Table of lattice parameter c and effective hole mass for crystals of space group P-31m

This table covers 7 crystals of space group P-31m. Listed are lattice parameter c and effective hole mass, calculated at the r2SCAN level with VASP.

```
crystal      c (Å)  hole mass (mₑ)
Li3AlGa2O6  4.9785            1.22
LiScPb2O6   4.9917            1.35
Nb2PbO6     5.2924            0.67
SrBi2O6     5.3673            3.85
PbSb2O6     5.4056            0.68
PbAs2O6     5.5235            0.61
GaSiO3      6.0894            0.60
```

In most pairs of crystals, the one with the larger effective hole mass has the smaller lattice parameter c. The tendency does not hold for SrBi2O6 and Li3AlGa2O6. With effective hole mass values of 3.85 mₑ and 1.22 mₑ, the lattice parameter c of SrBi2O6 is larger: 5.3673 Å against 4.9785 Å. The 4 entries that contain lead have an average effective hole mass of 0.83 mₑ, compared with 1.89 mₑ for all other entries.